## Maximum atomic spin moment, density of states near the Fermi level and work function for a set of films with (11-20) faces that contain iron

Here are 10 films with (11-20) faces that contain iron with their maximum atomic spin moment, density of states near the Fermi level and work function. None of these numbers were measured. They come from PBE calculations run in Quantum ESPRESSO.

```
crystal,crystal structure,film,max. spin moment of an atom (μB),DOS within 0.2 eV of the Fermi level (states/eV per atom),work function (eV)
Zr3Hf2Fe(11-20),–,"10 Å, Fe at the surface",1.29,1.127,3.37
MgFeB4(11-20),P6/mmm,9.0 Å,2.03,0.413,4.26
FeSb(11-20),NiAs type,8.0 Å,2.38,1.343,4.46
NaFeO2(11-20),R-3m,4.6 Å,2.88,0.393,3.32
FeCo(11-20),R-3m,5.1 Å,2.93,1.180,4.20
FeNi(11-20),WC type,7.6 Å,2.97,1.110,4.20
FeNi2Pt(11-20),P-6m2,5.3 Å,2.99,1.160,4.63
FeNiPt(11-20),P3m1,5.3 Å,3.05,1.133,4.68
FePd(11-20),WC type,4.1 Å,3.08,1.132,4.57
Fe2TeSe(11-20),P-6m2,8.0 Å,3.09,1.335,4.96
```

In most cases, the crystal with the larger work function also has the larger maximum atomic spin moment. Not every crystal fits. FeSb(11-20) has a larger work function than FeNi(11-20), 4.46 eV against 4.20 eV. Yet its maximum atomic spin moment is smaller, 2.38 μB against 2.97 μB. A further case involves MgFeB4(11-20) and NaFeO2(11-20). With a work function of 4.26 eV, MgFeB4(11-20) is ahead of NaFeO2(11-20), which has 3.32 eV. But the maximum atomic spin moment of MgFeB4(11-20) comes to 2.03 μB, and that of NaFeO2(11-20) to 2.88 μB. So the maximum atomic spin moment of MgFeB4(11-20) is smaller.